## Calculated volume per atom and minimum optical phonon frequency of crystals of space group I4mm that contain selenium

For each of 11 crystals of space group I4mm that contain selenium, the table gives the volume per atom and minimum optical phonon frequency as calculated with MACE-MPA-0 in MACE 0.3.16.

\begin{tabular}{lrr}
\hline
crystal & volume per atom (Å³) & min. optical phonon at Γ (cm⁻¹) \\
\hline
CuGe4Te2Se3 & 23.83 & -97.49 \\
Ge5Te2SeS2 & 24.19 & -110.30 \\
Hg5Te2SeS2 & 25.68 & -36.83 \\
LaLuMgSe4 & 26.09 & -77.66 \\
Ge4SnTe2Se3 & 26.14 & -79.42 \\
Ge4PbTe2Se3 & 27.02 & -85.28 \\
SnPb2SeS2 & 27.60 & -94.59 \\
MgPb4Se4S & 28.20 & -103.67 \\
Sn5Te2SeS2 & 29.41 & -103.56 \\
Pb5Te2SeS2 & 31.73 & -81.02 \\
TaSbSe5 & 47.34 & -40.26 \\
\hline
\end{tabular}

The volume per atom ranges from 23.83 Å³ for CuGe4Te2Se3 to 47.34 Å³ for TaSbSe5. The data show no systematic dependence of minimum optical phonon frequency on volume per atom.

Phonon frequencies below zero in the table represent imaginary modes. Any such mode shows that the structure in this form is not stable.